### Calculated defect formation energy, outward shift of the neighbours and maximum shift of a host atom of zirconium vacancies

We report the defect formation energy, outward shift of the neighbours and maximum shift of a host atom of 11 zirconium vacancies. The values were obtained from PET-OMat-S calculations in UPET 0.3.1.

\begin{tabular}{lrrrrr}
\hline
crystal & crystal structure & defect & defect formation energy (eV) & mean outward shift of neighbours (Å) & max. shift of a host atom (Å) \\
\hline
Sr2ZrSnO6 & I4/m & Zr vacancy, cell of 39 atoms & 16.11 & 0.118 & 0.17 \\
ZrHfN2 & I4\_1/amd & Zr vacancy, cell of 31 atoms & 2.50 & 0.053 & 0.08 \\
ZrV & CsCl type & Zr vacancy, cell of 31 atoms & 2.63 & -0.025 & 0.03 \\
ZrAl2 & P6\_3/mmc & Zr vacancy, cell of 35 atoms & 1.39 & 0.008 & 0.06 \\
ZrTiS4 & P2\_1/m & Zr vacancy, cell of 23 atoms & 6.07 & -0.232 & 1.35 \\
Zr5HfN6 & P-6m2 & Zr vacancy (site 1 of 3), cell of 35 atoms & 3.91 & 0.128 & 0.14 \\
ZrHfTi2N4 & Pmmm & Zr vacancy, cell of 31 atoms & 3.18 & 0.005 & 0.10 \\
ZrHf & WC type & Zr vacancy, cell of 35 atoms & 2.35 & 0.002 & 0.05 \\
Zr3InN2 & P6\_3/mmc & Zr vacancy (3-fold site), cell of 35 atoms & 2.43 & 0.096 & 0.12 \\
ZrZnNi4 & F-43m & Zr vacancy, cell of 23 atoms & 4.06 & -0.067 & 0.32 \\
Ba2ZrO4 & I4/mmm & Zr vacancy, cell of 34 atoms & 15.25 & 0.174 & 0.33 \\
\hline
\end{tabular}

The maximum shift of a host atom is largest for the Zr vacancy in ZrTiS4 and smallest for the Zr vacancy in ZrV. The maximum shift of a host atom mostly increases with the defect formation energy, so a higher defect formation energy usually means a larger maximum shift of a host atom. The tendency does not hold for the Zr vacancy in Sr2ZrSnO6 and the Zr vacancy in ZrTiS4. Although the Zr vacancy in Sr2ZrSnO6 has a higher defect formation energy, 16.11 eV compared with 6.07 eV, its maximum shift of a host atom of 0.17 Å is smaller than the 1.35 Å of the Zr vacancy in ZrTiS4.

The defects considered are neutral. Defect energies are given for atoms exchanged with the pure elements.